Crystals of space group C2/m: computed volume per atom, band gap and formation energy

Listed below are the volume per atom, band gap and formation energy of 12 crystals of space group C2/m. The values were calculated with the unnamed plane-wave code at the r2SCAN level. The values of the mean atomic mass are derived from the composition alone and are not results of the calculations.

\begin{tabular}{lrrrr}
\hline
crystal & volume per atom (Å³) & mean atomic mass (u) & band gap (eV) & formation energy (eV/atom) \\
\hline
Cs3LaLu2S6 & 29.48 & 90.00 & 2.6 & -2.13 \\
YIn2Cu3O6 & 14.24 & 50.43 & 1.4 & -1.73 \\
Y3Sc2InN6 & 13.30 & 46.29 & 1.1 & -1.64 \\
BaSe3 & 29.57 & 93.56 & 0.0 & -1.15 \\
Al2Cu2Pt & 13.30 & 75.23 & 0.0 & -0.53 \\
TaPd5 & 15.12 & 118.84 & 0.0 & -0.40 \\
TiAl & 16.10 & 37.42 & 0.0 & -0.39 \\
CoNi2B3 & 7.80 & 34.79 & 0.0 & -0.26 \\
NiCuAu2Sn4 & 20.06 & 123.88 & 0.0 & -0.14 \\
Ti3TaMn4 & 13.29 & 68.04 & 0.0 & -0.09 \\
Al5Cu & 15.13 & 33.08 & 0.0 & -0.02 \\
WMo & 15.78 & 139.90 & 0.0 & 0.00 \\
\hline
\end{tabular}

In most cases, the band gap is smaller where the formation energy is higher. The formation energies range from -2.13 eV/atom for Cs3LaLu2S6 to 0.00 eV/atom for WMo.